Crystals that contain arsenic: effective hole mass, formation energy and minimum optical phonon frequency

The table below lists the effective hole mass, formation energy and minimum optical phonon frequency of 8 crystals that contain arsenic, all calculated with PBE+D3(BJ) in the unnamed plane-wave code.

```
crystal          hole mass (mₑ)  formation energy (eV/atom)  min. optical phonon at Γ (cm⁻¹)
LiAsO2 (P3m1)              0.46                       -1.41                           159.65
LiAsI4 (C2/m)              0.86                       -0.84                            44.59
SrPbAsBr (Pmm2)            0.85                       -0.82                           -30.21
As4S3O3 (C2)               1.77                       -0.62                            33.58
CaAsTe3 (R-3)              0.40                       -0.51                            23.53
As2S3 (C2/m)               0.41                       -0.21                            61.94
Al2SbAs (P3m1)             0.24                       -0.21                            52.26
As2Se3 (C2/m)              0.26                       -0.13                            52.99
```

The table spans effective hole mass values from 0.24 mₑ for Al2SbAs up to 1.77 mₑ for As4S3O3. There is a general tendency for the effective hole mass to be smaller in crystals whose formation energy is higher. Exceptions exist. Take As4S3O3: its formation energy, -0.62 eV/atom, is higher than that of LiAsO2, -1.41 eV/atom. Yet its effective hole mass, 1.77 mₑ, is larger than that of LiAsO2, 0.46 mₑ. Negative values in the phonon frequency table are imaginary frequencies. Where they appear, the structure is not stable as given.